Set out below are the maximum shift of a host atom, outward shift of the neighbours and defect formation energy of 8 point defects in crystals that contain zirconium. Every value was calculated with MACE, using MACE-MPA-0.

| crystal | crystal structure | defect | max. shift of a host atom (Å) | mean outward shift of neighbours (Å) | defect formation energy (eV) |
|---|---|---|---|---|---|
| Mg2Zr3O8 | P6_3mc | Zr-on-Mg antisite (4-fold site), cell of 26 atoms | 0.4 | -0.02 | -0.251 |
| Zr3Sn | Pm-3n | Zr vacancy, cell of 31 atoms | 0.3 | 0.00 | 1.831 |
| Zr7HfN8 | C2/m | Zr vacancy (site 1 of 4), cell of 31 atoms | 0.1 | 0.07 | 2.593 |
| ZrO2 | P4_2/nmc | O vacancy, cell of 23 atoms | 0.1 | 0.03 | 0.511 |
| Zr4CN3 | Pmmm | C vacancy, cell of 31 atoms | 0.1 | 0.08 | 1.786 |
| Zr2Ti2CN3 | R3m | N vacancy (next to 3 Ti and 3 Zr), cell of 31 atoms | 0.1 | 0.05 | 2.875 |
| Zr6CN5 | P-3m1 | N vacancy (site 1 of 3), cell of 35 atoms | 0.1 | 0.07 | 3.227 |
| ZrHfC2 | R-3m | Hf-on-Zr antisite, cell of 28 atoms | 0.0 | -0.02 | -0.284 |

No crystal in the table exceeds the N vacancy in Zr6CN5 in defect formation energy (3.227 eV), and none falls below the Hf-on-Zr antisite in ZrHfC2 (-0.284 eV). A higher defect formation energy tends to accompany a larger outward shift of the neighbours in this table. Compare the N vacancy in Zr2Ti2CN3 with the C vacancy in Zr4CN3: the defect formation energy is higher for the N vacancy in Zr2Ti2CN3 (2.875 eV, against 1.786 eV), whereas the outward shift of the neighbours is smaller (0.05 Å, against 0.08 Å). If one separates the 4 crystals that contain nitrogen from the others, the mean defect formation energy is 2.620 eV in the first group and 0.452 eV in the second.

Only neutral defects are considered here, and their energies assume that atoms are exchanged with the pure elements.